Minimum direct gaps calculated for crystals of space group R3m

We consider 9 crystals of space group R3m. Their minimum direct gaps were calculated at the rev-vdW-DF2 level with Quantum ESPRESSO 7.5 and are listed in the table. Unlike the other columns, the mean atomic mass is fixed by the formula and was not calculated.

\begin{tabular}{lrr}
\hline
crystal & mean atomic mass (u) & minimum direct gap (eV) \\
\hline
SrGeS3 & 51.29 & 0.47 \\
CuBiNCl & 80.50 & 0.64 \\
CdPbSe2 & 119.39 & 1.15 \\
LuTlPI & 134.31 & 2.32 \\
Ge4SnTe4Se & 99.86 & 0.60 \\
Sb2TeSe2 & 105.81 & 0.33 \\
AlGaO3 & 28.94 & 1.95 \\
HgPbSe2 & 141.43 & 0.51 \\
MgSnTeS & 75.67 & 0.79 \\
\hline
\end{tabular}

The mean atomic mass does not follow the minimum direct gap in any evident way here. Among these crystals, LuTlPI has the largest minimum direct gap, 2.32 eV, and Sb2TeSe2 the smallest, 0.33 eV.